This table collects calculated band gaps for 7 crystals that contain silicon. The method throughout is LDA, and the program is SIESTA 5.4.2. Before these calculations, the structures had been relaxed with another method, r2SCAN. The mean atomic mass needs no calculation of this kind, since it is fixed by the formula of each crystal.

| crystal | band gap (eV) | mean atomic mass (u) |
|---|---|---|
| TiSi3C4 (Amm2) | 1.4 | 22.5 |
| Mg2TiSiO6 (R3) | 3.4 | 22.1 |
| TiSiO4 (I-4m2) | 2.0 | 23.3 |
| Si2GeSnO8 (P3) | 2.9 | 31.3 |
| Mg3SiO (Imma) | 0.0 | 23.4 |
| Pd3PtSi4 (Pm) | 0.0 | 78.3 |
| Ti2RuSi2 (P4/mbm) | 0.0 | 50.6 |

Although the mean atomic mass of TiSi3C4 (22.5 u) is close to that of Mg2TiSiO6 (22.1 u), their band gaps are well apart, at 1.4 eV and 3.4 eV. Broadly, the band gap moves against the mean atomic mass: a higher mean atomic mass mostly goes with a smaller band gap. One exception is Si2GeSnO8. Its mean atomic mass is higher than that of TiSi3C4 (31.3 u against 22.5 u), yet its band gap is larger (2.9 eV against 1.4 eV). Averaged over the 4 crystals that contain oxygen, the band gap is 2.1 eV, compared with 0.5 eV for the rest.